**Calculated density and volume per atom for crystals that contain tin**

The density and volume per atom of 9 crystals that contain tin follow. They were calculated with the unnamed code, using PBEsol. Mean atomic mass comes from the chemical formula alone, not from the calculations.

| crystal | structure | density (g/cm³) | mean atomic mass (u) | volume per atom (Å³) |
|---|---|---|---|---|
| Si3Sn3N8 | Cc | 4.902 | 39 | 13.4 |
| Si2GeSn3N8 | Cm | 6.435 | 43 | 11.0 |
| HfSn3O8 | I-42m | 8.088 | 55 | 11.3 |
| ZnAg2SnS4 | I-42m | 4.927 | 66 | 22.2 |
| NiPd2Sn4 | Cm | 9.157 | 107 | 19.3 |
| ZnSnSb2 | I-42d | 5.720 | 107 | 31.0 |
| Ag3Pd3Sn2 | Pmm2 | 10.919 | 110 | 16.7 |
| AuSn | rock salt | 11.641 | 158 | 22.5 |
| SnPb | I-4m2 | 9.272 | 163 | 29.2 |

There is a positive tendency. Where the volume per atom is larger, the mean atomic mass is mostly higher too. An exception: ZnAg2SnS4 has a larger volume per atom than Ag3Pd3Sn2 (22.2 Å³ against 16.7 Å³). Its mean atomic mass is lower all the same (66 u against 110 u). The volume per atom ranges from 11.0 Å³ for Si2GeSn3N8 to 31.0 Å³ for ZnSnSb2. Same volume per atom, nearly: 22.2 Å³ for ZnAg2SnS4, 22.5 Å³ for AuSn. The mean atomic mass, however, is 66 u and 158 u.